A table of formation energy and effective electron mass for crystals of space group Fmm2

Below are the formation energy and effective electron mass of 9 crystals of space group Fmm2. They come from PBE+D3(BJ) calculations in VASP 6.6.1.

| crystal | formation energy (eV/atom) | electron mass (mₑ) |
|---|---|---|
| AlB7N8 | -1.067 | 0.93 |
| AlB4N5 | -0.701 | 0.79 |
| ScB6N7 | -1.076 | 0.72 |
| Zr2TiSnN4Cl4 | -1.370 | 0.68 |
| AlB6N7 | -1.150 | 0.55 |
| InB6N7 | -0.849 | 0.53 |
| ZnAl2P2I2 | -0.391 | 0.33 |
| ZnSn3O4 | -1.271 | 0.31 |
| AlB7P8 | 0.147 | 0.27 |

The formation energy is highest for AlB7P8, at 0.147 eV/atom, and lowest for Zr2TiSnN4Cl4, at -1.370 eV/atom. In this table, formation energy and effective electron mass show no clear relation.